Computed density, formation energy and volume per atom of crystals of space group P-6m2

Below you will find 8 crystals of space group P-6m2 with their density, formation energy and volume per atom, all of them computed with r2SCAN in VASP. Whether every one of these crystals can be made is not something these calculations can tell us, and a few exist only on paper.

```
crystal	density (g/cm³)	formation energy (eV/atom)	volume per atom (Å³)
Th2Au3Pt	15.4	-0.8773	22.5
Ba2Au2CS	8.3	-0.3179	23.9
In5Hg	8.2	0.0171	26.2
BaSrPt2O6	8.0	-1.6753	14.8
ZnCdO2	6.4	-1.2751	13.7
MgScInC	4.3	-0.2763	18.8
Cs6CuAgO2	4.1	-0.6012	40.2
Mg3ZnO4	3.8	-2.6337	11.0
```

Cs6CuAgO2 has the largest volume per atom in the table, 40.2 Å³, and Mg3ZnO4 the smallest, 11.0 Å³. As a rule, a larger volume per atom goes with a higher formation energy in this table, with some exceptions. Compare Cs6CuAgO2 and MgScInC: the volume per atom is larger for Cs6CuAgO2 (40.2 Å³, against 18.8 Å³), but the formation energy is lower (-0.6012 eV/atom, against -0.2763 eV/atom).